## Calculated bulk modulus and elastic constant C13 of crystals that contain cobalt

The table lists the bulk modulus and elastic constant C13 of 20 crystals that contain cobalt, calculated with PBEsol in the unnamed plane-wave code.

| crystal | structure | bulk modulus (GPa) | C13 (GPa) |
|---|---|---|---|
| AlGa2Co2 | P-3m1 | 153.57 | 78.7 |
| ScTaMnCo | P4mm | 175.88 | 94.7 |
| Al5Co4Pt | P4/mmm | 196.20 | 150.9 |
| TiCo6W | P-6m2 | 277.51 | 153.8 |
| ZrCoGe2 | P4/nmm | 140.45 | 101.5 |
| TiCoCu2 | P4mm | 177.27 | 127.1 |
| Al6Co3PtRu2 | P4/mmm | 199.80 | 140.8 |
| CoCu2 | I4/mmm | 187.40 | 154.3 |
| Al2Co | I4/mmm | 151.92 | 117.5 |
| Al4Co2CuRu | I4/mmm | 183.67 | 147.5 |
| Al3CoRh | P3m1 | 152.78 | 91.9 |
| Al3Co2 | P-3m1 | 150.02 | 76.4 |
| ZrTiCo2Bi2 | P-4m2 | 135.10 | 75.1 |
| CaCoNiSn2 | I-4m2 | 79.83 | 72.2 |
| LiCoO2 | R-3m | 157.95 | 73.2 |
| NbCo6Mo | P4/mmm | 253.97 | 200.7 |
| CeYCo6B4 | P6/mmm | 228.38 | 174.8 |
| AlCo2Ag | P4/mmm | 173.43 | 152.5 |
| CoCuSn4 | P4/mmm | 89.15 | 58.6 |
| ZrTiCo2Sb2 | P-4m2 | 152.47 | 83.3 |

Of all entries, TiCo6W has the highest bulk modulus, 277.51 GPa, and CaCoNiSn2 the lowest, 79.83 GPa. As a tendency, the elastic constant C13 grows with the bulk modulus across these crystals. The tendency does not hold for LiCoO2 and ZrCoGe2. With 157.95 GPa against 140.45 GPa, LiCoO2 leads in bulk modulus, while its elastic constant C13 of 73.2 GPa is lower than the 101.5 GPa of ZrCoGe2. With 175.88 GPa and 173.43 GPa, the bulk modulus of ScTaMnCo and AlCo2Ag is almost equal. Their elastic constant C13 differs clearly, 94.7 GPa for ScTaMnCo and 152.5 GPa for AlCo2Ag.